Crystals of space group Imm2: formation energy and volume per atom

For 17 crystals of space group Imm2, formation energy and volume per atom were computed at the SevenNet-0 level with SevenNet, as listed below. The mean atomic mass is not a calculated result. It follows from the formula.

```
crystal     formation energy (eV/atom)  volume per atom (Å³)  mean atomic mass (u)
ZnSiO3                         -2.0704                 8.974                    28
SiGe3O8                        -1.8842                 9.296                    31
LaScAl2O6                      -3.2547                10.507                    33
AlGa4P5                        -0.4706                20.880                    46
Y3AlInN5                       -1.1219                13.390                    48
HfTiNbN3                       -1.5311                10.858                    60
NaLaHf2O6                      -3.3158                13.453                    61
Nb3AsP2                        -0.8389                16.891                    69
ScPb2BiO6                      -1.6441                15.070                    76
Ga3SbAs2                       -0.2664                25.635                    80
W3Si5Ge                        -0.3389                13.962                    85
CsRbPdIBr5                     -1.0914                36.922                    95
Zn3Hg2Se5                      -0.5026                26.408                    99
Hf2SiC                         -0.4290                14.675                    99
ZrHfCr2W2                      -0.2105                16.913                   124
SrLaBi                         -0.7117                37.116                   145
HfAu7Pt                        -0.2895                18.045                   195
```

The volume per atom is largest for SrLaBi at 37.116 Å³ and smallest for ZnSiO3 at 8.974 Å³. Crystals with a larger volume per atom mostly have a higher mean atomic mass as well. The trend breaks for AlGa4P5 and W3Si5Ge. Although the volume per atom of AlGa4P5 is larger, at 20.880 Å³ against 13.962 Å³, its mean atomic mass of 46 u is lower than the 85 u of W3Si5Ge.